Here are calculated values for 8 crystals that contain indium, covering minimum direct gaps, obtained with mBJ using VASP 6.6.1. These calculations start from structures that had already been relaxed with r2SCAN. The mean atomic mass column comes straight from the chemical formula rather than from the calculations.

| crystal | structure | minimum direct gap (eV) | mean atomic mass (u) |
|---|---|---|---|
| AlInHgTe2S2 | C2 | 1.6 | 94.53 |
| YIn4N5 | I4/m | 1.9 | 61.82 |
| In2CdSe4 | P-42m | 1.9 | 93.99 |
| ScInCd2O5 | P6_3/mmc | 2.6 | 51.62 |
| Ba2InSbO6 | Fm-3m | 2.6 | 60.72 |
| ScAlIn2N4 | Cm | 2.9 | 44.70 |
| CaAlInTe2S2 | C2 | 3.0 | 71.60 |
| AlInO3 | R32 | 4.7 | 37.96 |

Looking at the minimum direct gap, the extremes are AlInO3 at 4.7 eV and AlInHgTe2S2 at 1.6 eV. The mean atomic mass and the minimum direct gap broadly run against each other here: where the first is higher, the second is usually smaller. The trend breaks for CaAlInTe2S2 relative to ScInCd2O5, where a higher mean atomic mass (71.60 u rather than 51.62 u) comes with a minimum direct gap that is larger, namely 3.0 eV rather than 2.6 eV. The mean minimum direct gap is 3.3 eV over the 3 crystals that contain oxygen and 2.3 eV over the others.